This table covers 10 crystals that contain gallium. It shows the Fermi velocity, elastic constant C44 and shear modulus of each. The values were computed with LDA, using GPAW.

```
crystal     structure  mean Fermi velocity (×10⁵ m/s)  C44 (GPa)  shear modulus (GPa)
ZnGaAu   half-Heusler                          12.360         16                10.82
Ga2Pd    antifluorite                          11.204         28                21.71
ScGaAg2       Heusler                           6.486         57                22.88
TaGaCu2       Heusler                           3.837         59                30.35
Li2GaAu         F-43m                          10.615         63                33.66
VGaNi2        Heusler                           2.324        122                40.94
ScGaCu2       Heusler                           6.220         74                48.44
TiGaCu2       Heusler                           5.211        107                54.02
Ga2NiRu        P4/mmm                           5.492         94                87.23
GaRu        CsCl type                           5.106        128               106.81
```

The highest Fermi velocity belongs to ZnGaAu, with 12.360 ×10⁵ m/s. The lowest belongs to VGaNi2, with 2.324 ×10⁵ m/s. Crystals with a higher elastic constant C44 mostly have a lower Fermi velocity. This is a tendency, not a strict rule. Ga2NiRu and TaGaCu2 go against this tendency. Ga2NiRu has the higher elastic constant C44, 94 GPa against 59 GPa. Yet its Fermi velocity is higher, 5.492 ×10⁵ m/s against 3.837 ×10⁵ m/s.